Below you'll find 14 crystals of space group C222 that contain arsenic with their formation energy, lattice parameter c and volume per atom. These are calculated values. The method was PBE, run in VASP 6.6.1. The mean atomic mass was not calculated. It is read off from the formula of each crystal.

```
crystal        formation energy (eV/atom)  mean atomic mass (u)  c (Å)  volume per atom (Å³)
RbKMg4As2S2                         −0.80                 43.58   6.51                 30.55
Sr2Ni3CuAs4                         −0.63                 71.46   5.91                 18.49
Al3As2P                             −0.53                 43.63   5.66                 22.60
AlGa2As3                            −0.39                 65.20   5.74                 23.68
Ga3AsP2                             −0.39                 57.67   5.58                 21.76
Al4Ga2SbAs4P                        −0.39                 58.32   5.79                 24.15
Al3In3As4P2                         −0.37                 65.59   5.88                 25.33
Al3SbAs2                            −0.35                 58.76   5.90                 25.65
K2Ni3SiAs4                          −0.32                 58.20   5.25                 20.52
AlGa2In3As4P2                       −0.30                 72.71   5.91                 25.46
Rb2Mn3GeAs4                         −0.29                 70.81   5.77                 24.80
Ga3In3As4P2                         −0.28                 76.27   5.92                 25.56
Al6Sb4AsP                           −0.25                 62.90   6.03                 27.34
In2SbAs                              0.03                106.58   8.08                 25.94
```

For lattice parameter c, In2SbAs is at the top with 8.08 Å. K2Ni3SiAs4 is at the bottom with 5.25 Å. Crystals with a larger lattice parameter c mostly have a larger volume per atom as well. It is a tendency, not a strict rule. Sr2Ni3CuAs4 is one case that doesn't fit. Its lattice parameter c of 5.91 Å is larger than the 5.77 Å of Rb2Mn3GeAs4. Its volume per atom of 18.49 Å³ is smaller than the 24.80 Å³ of Rb2Mn3GeAs4. With 5.91 Å and 5.90 Å, Sr2Ni3CuAs4 and Al3SbAs2 are close in lattice parameter c. In volume per atom they are not, at 18.49 Å³ against 25.65 Å³.